Table of elastic constant C12 and product of resistivity and mean free path for crystals of the CdI2 type

The table lists the elastic constant C12 and product of resistivity and mean free path of 12 crystals of the CdI2 type, calculated with r2SCAN in the unnamed plane-wave code.

| crystal | C12 (GPa) | resistivity × mean free path (×10⁻¹⁶ Ω m²) |
|---|---|---|
| Li2F | 22.04 | 20.389 |
| SrSi2 | 46.33 | 40.127 |
| Ag2F | 67.72 | 23.545 |
| Hf2C | 69.02 | 13.682 |
| Nb2Si | 106.73 | 12.308 |
| Nb2B | 117.20 | 9.807 |
| Nb2C | 153.30 | 25.579 |
| Ta2Nb | 161.83 | 5.749 |
| TiMo2 | 163.67 | 7.009 |
| NbMo2 | 166.36 | 7.255 |
| TiW2 | 192.47 | 7.246 |
| NbRe2 | 214.57 | 5.700 |

At the ends of the range of the product of resistivity and mean free path stand SrSi2 (40.127 ×10⁻¹⁶ Ω m²) and NbRe2 (5.700 ×10⁻¹⁶ Ω m²). Crystals with a larger product of resistivity and mean free path tend to have a lower elastic constant C12, though not without exceptions.

One departure from this is found for Nb2C compared with Hf2C. The product of resistivity and mean free path is larger for Nb2C (25.579 ×10⁻¹⁶ Ω m² against 13.682 ×10⁻¹⁶ Ω m²), but the elastic constant C12 is higher (153.30 GPa against 69.02 GPa). Likewise, the tendency is not followed by NbMo2 and Ta2Nb. A larger product of resistivity and mean free path is found for NbMo2 than for Ta2Nb (7.255 ×10⁻¹⁶ Ω m² and 5.749 ×10⁻¹⁶ Ω m², respectively), while the elastic constant C12 of NbMo2, at 166.36 GPa, is higher than that of Ta2Nb, at 161.83 GPa.